Lithium interstitials: defect formation energy and maximum shift of a host atom

Here are calculated values for 12 lithium interstitials, covering defect formation energy and maximum shift of a host atom, obtained with SevenNet-0 using SevenNet.

\begin{tabular}{lrrrr}
\hline
crystal & crystal structure & defect & defect formation energy (eV) & max. shift of a host atom (Å) \\
\hline
Cs2PtCl6 & Fm-3m & Li interstitial, cell of 37 atoms & -2.4 & 0.5 \\
GaInCdSe4 & I-4 & Li interstitial, cell of 36 atoms & -2.0 & 0.2 \\
BaAl2Se2S2 & Cccm & Li interstitial, cell of 43 atoms & -1.1 & 0.3 \\
AlCuTe2 & R3m & Li interstitial, cell of 29 atoms & -0.9 & 0.1 \\
SnSiO4 & Cmmm & Li interstitial, cell of 25 atoms & 0.0 & 0.2 \\
GaInN2 & P3m1 & Li interstitial, +1\% biaxial strain in the (0001) plane, cell of 37 atoms & 0.1 & 0.1 \\
ScAs & rock salt & Li interstitial, cell of 33 atoms & 0.2 & 0.3 \\
BaF2 & fluorite & Li interstitial, cell of 25 atoms & 0.7 & 0.3 \\
GaN & zinc blende & Li interstitial, cell of 33 atoms & 1.1 & 0.1 \\
Al2O3 & C2/m & Li interstitial, cell of 31 atoms & 1.8 & 0.2 \\
CaF2 & fluorite & Li interstitial, cell of 25 atoms & 2.2 & 0.2 \\
YAlO3 & Imma & Li interstitial, cell of 41 atoms & 2.8 & 0.4 \\
\hline
\end{tabular}

Sorting by maximum shift of a host atom tells little about the defect formation energy here, as the two do not appear to be related. Looking at the defect formation energy, the extremes are the Li interstitial in YAlO3 at 2.8 eV and the Li interstitial in Cs2PtCl6 at -2.4 eV.

For all of these, the defects are neutral and the energies are referenced to atoms exchanged with the pure elements.